Point defects in crystals that contain selenium: density of states near the Fermi level and distance to the site's neighbours

The following table contains calculated values: the density of states near the Fermi level and distance to the site's neighbours of 10 point defects in crystals that contain selenium, obtained with PBEsol in Quantum ESPRESSO.

\begin{tabular}{lrrrr}
\hline
crystal & crystal structure & defect & DOS within 0.4 eV of the Fermi level (states/eV per atom) & mean distance to neighbours (Å) \\
\hline
KNi2Se2 & I4/mmm & Na-doped, cell of 25 atoms & 1.0 & 3.57 \\
Sr5Si2Se & P4/mmm & 20\% La & 0.7 & 3.27 \\
HfTeSe & – & 14.3\% Sb, sheet & 0.2 & 2.82 \\
HfSnSe4 & – & 25\% In, sheet & 0.3 & 2.76 \\
TiSe2 & – & 14.3\% Sb, sheet & 0.3 & 2.74 \\
YSe & I4/mmm & P-doped, −2.4\% biaxial strain in the (001) plane, cell of 32 atoms & 0.5 & 2.70 \\
Cu2SeS & P3m1 & 11.1\% Sb & 0.3 & 2.53 \\
Zr2SeC & R-3m & Pb-doped, cell of 28 atoms & 0.3 & 2.50 \\
NbSe2 & – & 4.17\% P, sheet & 0.6 & 2.41 \\
ZnCuSe2 & R3m & 25\% P & 0.5 & 2.30 \\
\hline
\end{tabular}

Sorting the crystals by density of states near the Fermi level gives no recognizable order in the distance to the site's neighbours. Of the crystals listed, Na-doped KNi2Se2 has the highest density of states near the Fermi level, 1.0 states/eV per atom, and HfTeSe with 14.3% Sb the lowest, 0.2 states/eV per atom.